The table lists the maximum shift of a host atom, density of states near the Fermi level and outward shift of the neighbours of 14 carbon vacancies in crystals that contain carbon. All values were calculated with PBEsol in GPAW 26.7.0.

| crystal | crystal structure | defect | max. shift of a host atom (Å) | DOS within 0.4 eV of the Fermi level (states/eV per atom) | mean outward shift of neighbours (Å) |
|---|---|---|---|---|---|
| Si3GeC2 | C222 | C vacancy (site 2 of 3), cell of 23 atoms | 0.374 | 0.1 | -0.010 |
| SiC | I4/mmm | C vacancy, +2% biaxial strain in the (001) plane, cell of 31 atoms | 0.088 | 0.1 | 0.073 |
| Ge7C | C2/m | C vacancy, cell of 31 atoms | 1.681 | 0.2 | -0.240 |
| Si2GeC | Pm | C vacancy (site 1 of 3), cell of 23 atoms | 0.476 | 0.2 | -0.206 |
| Si5C | P-6m2 | C vacancy, cell of 35 atoms | 1.533 | 0.2 | -0.213 |
| Hf5NbC6 | P-3m1 | C vacancy (site 1 of 3), cell of 47 atoms | 0.071 | 0.2 | 0.066 |
| YCI | – | C vacancy, sheet, cell of 23 atoms | 0.635 | 0.2 | -0.635 |
| Si3GeSn2C4 | R3m | C vacancy (site 2 of 4), cell of 29 atoms | 0.197 | 0.2 | -0.018 |
| Al8Si3C3 | Cm | C vacancy (site 3 of 3), cell of 27 atoms | 0.661 | 0.3 | -0.054 |
| ZrTa3C4 | Pm-3m | C vacancy (next to 6 Ta), cell of 31 atoms | 0.125 | 0.3 | 0.125 |
| Ti2Ta3C5 | C2/m | C vacancy (site 3 of 3), cell of 29 atoms | 0.088 | 0.3 | 0.084 |
| Ta3NbC4 | I4/mmm | C vacancy (next to 1 Nb and 5 Ta), cell of 31 atoms | 0.049 | 0.3 | 0.040 |
| WSiC2 | P3m1 | C vacancy (next to 1 Si and 3 W), cell of 31 atoms | 0.213 | 0.3 | -0.176 |
| Ta3WC2 | P3m1 | C vacancy (next to 6 Ta), cell of 23 atoms | 0.026 | 0.5 | 0.019 |

The maximum shift of a host atom largely runs against the outward shift of the neighbours. Crystals with a larger outward shift of the neighbours mostly show a smaller maximum shift of a host atom. Compare the C vacancy in ZrTa3C4 with the C vacancy in Ta3WC2. The outward shift of the neighbours of the C vacancy in ZrTa3C4 is larger, at 0.125 Å against 0.019 Å. But its maximum shift of a host atom is larger, at 0.125 Å against 0.026 Å. Another exception involves the C vacancy in Ti2Ta3C5 and the C vacancy in Ta3NbC4. The C vacancy in Ti2Ta3C5 has the larger outward shift of the neighbours, with 0.084 Å compared with 0.040 Å for the C vacancy in Ta3NbC4. Even so, its maximum shift of a host atom of 0.088 Å is larger than the 0.049 Å of the C vacancy in Ta3NbC4.